I calculated the maximum zone-centre phonon frequency without LO shift and mean nearest-neighbour distance of 11 crystals of space group Pmc2_1 with PET-OMat-S in UPET 0.3.1 and list the results in the table below.

| crystal | max. phonon at Γ, no LO shift (cm⁻¹) | mean nearest-neighbour distance (Å) |
|---|---|---|
| CdPbTe2 | 139 | 2.926 |
| ZrCoGe2 | 259 | 2.498 |
| Al2CoPt | 349 | 2.458 |
| PdPtSiSn | 353 | 2.477 |
| Pt2SiGe | 369 | 2.455 |
| TiPtSi2 | 390 | 2.500 |
| ZrHfMo2Si2 | 392 | 2.598 |
| ScMnNi2P2 | 396 | 2.348 |
| HfCo2WSi2 | 457 | 2.391 |
| Al2PN | 642 | 2.038 |
| AlGaSbN | 647 | 2.146 |

I observe a tendency for the mean nearest-neighbour distance to decrease as the maximum zone-centre phonon frequency without LO shift increases, with some exceptions. An exception is found for ZrHfMo2Si2 and Al2CoPt: the maximum zone-centre phonon frequency without LO shift of ZrHfMo2Si2 is higher (392 cm⁻¹ against 349 cm⁻¹), yet its mean nearest-neighbour distance is larger (2.598 Å against 2.458 Å). The mean nearest-neighbour distance ranges from 2.038 Å for Al2PN to 2.926 Å for CdPbTe2.